# Calculated Fermi velocity and density of states at the Fermi level of crystals of two elements

The following table contains calculated values of the Fermi velocity and density of states at the Fermi level for 11 crystals of two elements. The calculations were performed in VASP 6.6.1 with PBE. It should be kept in mind that the mean atomic mass follows from the composition and was not calculated.

| crystal | structure | mean Fermi velocity (×10⁵ m/s) | mean atomic mass (u) | DOS at the Fermi level (states/eV per atom) |
|---|---|---|---|---|
| GeSb | rock salt | 14.0 | 97.19 | 0.535 |
| GeSb | P4/mmm | 11.8 | 97.19 | 0.530 |
| Si2Sn | P6/mmm | 10.1 | 58.29 | 0.601 |
| Sn3C | R3m | 9.3 | 92.04 | 0.410 |
| Ag2Cl | CdI2 type | 8.4 | 83.73 | 0.176 |
| VN | rock salt | 4.3 | 32.47 | 0.933 |
| MnW | R-3m | 4.2 | 119.39 | 1.124 |
| ZrTa2 | Fmmm | 4.0 | 151.04 | 1.617 |
| NbCo2 | CdI2 type | 3.0 | 70.26 | 1.137 |
| YNb | WC type | 2.7 | 90.91 | 1.172 |
| ZrTi2 | I4/mmm | 2.6 | 62.32 | 1.759 |

In general, crystals with a higher density of states at the Fermi level have a lower Fermi velocity, although the relation is not strict. The tendency is not followed by GeSb (rock salt) and Ag2Cl. Here GeSb (rock salt) has the higher density of states at the Fermi level, 0.535 states/eV per atom compared with 0.176 states/eV per atom, while its Fermi velocity of 14.0 ×10⁵ m/s is higher than the value of 8.4 ×10⁵ m/s for Ag2Cl. The highest density of states at the Fermi level in the table belongs to ZrTi2 (1.759 states/eV per atom). The lowest belongs to Ag2Cl (0.176 states/eV per atom).